**Results for tin-doped crystals that contain nitrogen: distance to the site's neighbours, change in volume per atom and substitution energy**

You'll find 6 tin-doped crystals that contain nitrogen listed below together with their distance to the site's neighbours, change in volume per atom and substitution energy, each calculated with PBE using Quantum ESPRESSO.

| crystal | crystal structure | defect | mean distance to neighbours (Å) | change in volume (%) | substitution energy (eV) |
|---|---|---|---|---|---|
| Al3GaIn2N6 | Cm | Sn-doped, cell of 36 atoms | 2.10 | 2.95 | 4.14 |
| In4AsN3 | P-43m | Sn-doped, cell of 32 atoms | 2.87 | 4.74 | 0.50 |
| InN | zinc blende | Sn-doped, cell of 32 atoms | 2.12 | 0.33 | -0.01 |
| NbWCN | P3m1 | Sn-doped, cell of 36 atoms | 2.31 | 1.64 | 5.00 |
| TiN | rock salt | Sn-doped, cell of 32 atoms | 2.17 | 2.42 | 6.57 |
| ZrHf3N4 | Pm-3m | Sn-doped, cell of 32 atoms | 2.30 | 1.33 | 6.19 |

The substitution energy does not follow the distance to the site's neighbours in any clear way in this set. Of all the crystals here, Sn-doped TiN has the highest substitution energy (6.57 eV) and Sn-doped InN the lowest (-0.01 eV). With a distance to the site's neighbours of 2.10 Å, Sn-doped Al3GaIn2N6 is very close to Sn-doped InN at 2.12 Å. Their substitution energy is another matter, at 4.14 eV and -0.01 eV respectively.

All defects here are neutral, with energies given for exchange of atoms with the pure elements.